## Table of ionisation energy, surface energy and band gap for films that contain indium

The following table contains the ionisation energy, surface energy and band gap of 6 films that contain indium. These values were obtained by calculation with PBE, run in VASP.

| crystal | crystal structure | film | ionisation energy (eV) | surface energy (J/m²) | band gap (eV) |
|---|---|---|---|---|---|
| AlInSbP(11-20) | P3m1 | 8.5 Å | 4.866 | 0.216 | 0.935 |
| In4AsP2N(11-20) | R3m | 8.2 Å | 5.173 | 0.376 | 0.734 |
| AlInCu2O4(10-10) | P-3m1 | 8.1 Å | 4.910 | 0.475 | 0.386 |
| In2CO(11-20) | R3m | 3.7 Å | 5.026 | 0.740 | 0.431 |
| AlGaInP3(010) | Imm2 | 6.0 Å | 5.333 | 0.770 | 0.491 |
| Al2InN3(11-20) | P3m1 | 9.8 Å | 5.206 | 1.457 | 1.118 |

The highest surface energy in the table was that of Al2InN3(11-20) (1.457 J/m²), and the lowest was that of AlInSbP(11-20) (0.216 J/m²). The surface energy and the ionisation energy generally rose together: a higher surface energy mostly went with a higher ionisation energy. One exception was AlInCu2O4(10-10), whose surface energy of 0.475 J/m² was higher than the 0.376 J/m² of In4AsP2N(11-20), while its ionisation energy, 4.910 eV, was lower than that of In4AsP2N(11-20), 5.173 eV. Averaged over the 3 crystals that contain phosphorus, the surface energy was 0.454 J/m², and over the remaining ones 0.891 J/m².